The table lists the minimum direct gap, density and lattice parameter a of 6 crystals with the zinc-blende structure, calculated with PBEsol+SOC in VASP. The mean atomic mass is not a calculated result but follows directly from the formula.

\begin{tabular}{lrrrr}
\hline
crystal & mean atomic mass (u) & minimum direct gap (eV) & density (g/cm³) & a (Å) \\
\hline
AlSb & 74.37 & 1.24 & 4.2 & 6.17 \\
InP & 72.90 & 0.54 & 4.8 & 5.88 \\
GaAs & 72.32 & 0.32 & 5.3 & 5.66 \\
ZnSe & 72.18 & 1.10 & 5.3 & 5.64 \\
AlAs & 50.95 & 1.80 & 3.7 & 5.68 \\
SiGe & 50.36 & 1.49 & 3.9 & 5.56 \\
\hline
\end{tabular}

On the whole, the minimum direct gap tends to be smaller where the density is higher. Compare ZnSe and InP: the density is higher for ZnSe (5.3 g/cm³ as opposed to 4.8 g/cm³), yet the minimum direct gap of ZnSe is larger, at 1.10 eV against 0.54 eV. AlAs has the largest minimum direct gap in the table, at 1.80 eV, while GaAs has the smallest, at 0.32 eV.